The table below lists the lattice parameter a, Young's modulus, elastic constant C12 and linear thermal expansion coefficient at 300 K of 13 crystals with the rock-salt structure, calculated with PET-OMAD-S in UPET 0.3.1.

| crystal | a (Å) | Young's modulus (GPa) | C12 (GPa) | linear thermal expansion at 300 K (×10⁻⁶/K) |
|---|---|---|---|---|
| HfC | 4.6103 | 388.8 | 84.03 | 7 |
| InN | 4.6515 | 251.0 | 122.70 | 13 |
| ZrB | 4.8651 | 203.2 | 35.50 | 8 |
| MgS | 5.1778 | 129.7 | 34.62 | 20 |
| LiBr | 5.4108 | 47.1 | 17.79 | 39 |
| InAs | 5.6561 | 69.8 | 27.41 | 17 |
| AgBr | 5.6761 | 26.5 | 38.92 | 27 |
| MgTe | 5.9036 | 77.4 | 26.79 | 14 |
| NaBr | 5.9339 | 30.8 | 8.74 | 41 |
| BaS | 6.3453 | 60.7 | 17.11 | 13 |
| KBr | 6.5490 | 20.0 | 4.85 | 43 |
| RbBr | 6.8448 | 17.2 | 3.10 | 44 |
| CsBr | 7.1879 | 14.4 | 3.80 | 40 |

Young's modulus and linear thermal expansion coefficient at 300 K tend to move in opposite directions here, with some exceptions. Compare MgS with BaS. The Young's modulus of MgS is higher (129.7 GPa against 60.7 GPa), yet its linear thermal expansion coefficient at 300 K (20 ×10⁻⁶/K) is larger than that of BaS (13 ×10⁻⁶/K). The largest linear thermal expansion coefficient at 300 K in the table belongs to RbBr (44 ×10⁻⁶/K), the smallest to HfC (7 ×10⁻⁶/K).